# Log entry: volume per atom, Debye temperature and Poisson's ratio of crystals of space group I4/mmm

The numbers in this table are calculated, not measured: volume per atom, Debye temperature and Poisson's ratio for 13 crystals of space group I4/mmm, from PET-OMAD-S runs in UPET.

\begin{tabular}{lrrr}
\hline
crystal & volume per atom (Å³) & elastic Debye temperature (K) & Poisson's ratio \\
\hline
Sc2Al5Rh & 16.3 & 532.43 & 0.22 \\
Hf2TaC3 & 11.7 & 517.56 & 0.22 \\
KRh2P2 & 19.4 & 324.99 & 0.23 \\
ZrTi2CN2 & 10.5 & 775.25 & 0.23 \\
CrRe2MoO12 & 12.9 & 657.13 & 0.27 \\
KCuO & 19.2 & 275.42 & 0.29 \\
TaGa3 & 15.4 & 311.86 & 0.31 \\
Hf2Cu & 18.2 & 240.18 & 0.32 \\
TlCu2Se2 & 20.1 & 180.10 & 0.33 \\
AgTe2Se & 25.0 & 195.83 & 0.35 \\
SrZn2Ag2 & 20.8 & 180.40 & 0.38 \\
Al2Pd3 & 14.1 & 276.98 & 0.40 \\
TiH2 & 7.0 & 383.66 & 0.44 \\
\hline
\end{tabular}

- The Debye temperature runs from 180.10 K for TlCu2Se2 up to 775.25 K for ZrTi2CN2.
- In most cases the crystal with the larger volume per atom has the lower Debye temperature.
- CrRe2MoO12 and TiH2 don't fit this. The volume per atom of CrRe2MoO12 is larger (12.9 Å³ vs. 7.0 Å³), but its Debye temperature of 657.13 K is higher than the 383.66 K of TiH2.
- Likewise for Sc2Al5Rh and Al2Pd3: with 16.3 Å³ against 14.1 Å³, Sc2Al5Rh has the larger volume per atom, yet Sc2Al5Rh is the one whose Debye temperature is higher (532.43 K vs. 276.98 K).
- If we group the 3 crystals that contain copper on their own, their Debye temperature averages 231.90 K. The others average 415.61 K.